**Density of states near the Fermi level and mean nearest-neighbour distance computed for crystals of space group C2/m**

What follows are calculated density of states near the Fermi level and mean nearest-neighbour distance for 10 crystals of space group C2/m. I did the calculations in VASP at the r2SCAN level.

```json
[
  {"crystal": "Hf4CdPt", "DOS within 0.2 eV of the Fermi level (states/eV per atom)": 0.55, "mean nearest-neighbour distance (Å)": 2.922},
  {"crystal": "ZrNbRe2", "DOS within 0.2 eV of the Fermi level (states/eV per atom)": 0.52, "mean nearest-neighbour distance (Å)": 2.767},
  {"crystal": "HfNbRe2", "DOS within 0.2 eV of the Fermi level (states/eV per atom)": 0.50, "mean nearest-neighbour distance (Å)": 2.743},
  {"crystal": "ReW7", "DOS within 0.2 eV of the Fermi level (states/eV per atom)": 0.54, "mean nearest-neighbour distance (Å)": 2.735},
  {"crystal": "PtRu2", "DOS within 0.2 eV of the Fermi level (states/eV per atom)": 0.92, "mean nearest-neighbour distance (Å)": 2.627},
  {"crystal": "Hf2CN", "DOS within 0.2 eV of the Fermi level (states/eV per atom)": 0.21, "mean nearest-neighbour distance (Å)": 2.271},
  {"crystal": "Si7C", "DOS within 0.2 eV of the Fermi level (states/eV per atom)": 0.37, "mean nearest-neighbour distance (Å)": 2.166},
  {"crystal": "Nb4W2C3", "DOS within 0.2 eV of the Fermi level (states/eV per atom)": 0.41, "mean nearest-neighbour distance (Å)": 2.160},
  {"crystal": "Ti2Ta2Nb2C3", "DOS within 0.2 eV of the Fermi level (states/eV per atom)": 0.45, "mean nearest-neighbour distance (Å)": 2.146},
  {"crystal": "Ti4CN3", "DOS within 0.2 eV of the Fermi level (states/eV per atom)": 0.37, "mean nearest-neighbour distance (Å)": 2.119}
]
```

There is a loose tendency for crystals with a higher density of states near the Fermi level to have a larger mean nearest-neighbour distance too. I'd point out PtRu2 and ZrNbRe2 as a counterexample. PtRu2 has a density of states near the Fermi level of 0.92 states/eV per atom and ZrNbRe2 one of 0.52 states/eV per atom, while their mean nearest-neighbour distances are 2.627 Å and 2.767 Å, so the mean nearest-neighbour distance of PtRu2 is smaller. Ti2Ta2Nb2C3 is another exception: its density of states near the Fermi level is higher than that of Hf2CN (0.45 states/eV per atom against 0.21 states/eV per atom), yet its mean nearest-neighbour distance is smaller (2.146 Å against 2.271 Å). Of all the crystals here, Hf4CdPt has the largest mean nearest-neighbour distance, 2.922 Å, and Ti4CN3 the smallest mean nearest-neighbour distance, 2.119 Å.